I ran r2SCAN calculations in VASP for 12 sheets that contain selenium, and the table gives the resulting band gap, electron affinity and ionisation energy. Structural relaxation was carried out separately, with PBEsol, prior to these calculations.

| crystal | band gap (eV) | electron affinity (eV) | ionisation energy (eV) |
|---|---|---|---|
| Sc2ZnSe4 | 1.33 | 4.2 | 5.573 |
| As2Se3 | 1.65 | 3.9 | 5.582 |
| GeSn3Se7S | 0.77 | 5.4 | 6.187 |
| Zr2Se3S | 1.17 | 5.6 | 6.737 |
| ScSbSe3 | 0.72 | 4.9 | 5.643 |
| Ti2Se3S | 0.67 | 5.7 | 6.352 |
| PtSnSe4 | 1.07 | 4.7 | 5.737 |
| Sc2CdSe4 | 1.58 | 4.0 | 5.624 |
| Mo3Te2Se4 | 1.53 | 3.7 | 5.229 |
| Hf4SeS7 | 1.36 | 5.1 | 6.489 |
| Ti2SeS3 | 0.65 | 5.9 | 6.503 |
| Zr3HfSe6S2 | 0.73 | 5.2 | 5.951 |

The band gap ranges from 0.65 eV for Ti2SeS3 to 1.65 eV for As2Se3. There is a general tendency for the band gap to be smaller in crystals whose electron affinity is larger, with some departures.

Compare Zr2Se3S with ScSbSe3. The electron affinity is 5.6 eV for Zr2Se3S and 4.9 eV for ScSbSe3, so it is larger for Zr2Se3S, yet the band gap of Zr2Se3S, 1.17 eV, is larger than the 0.72 eV of ScSbSe3. The 6 crystals that contain sulfur have a mean band gap of 0.89 eV, against 1.31 eV for the others.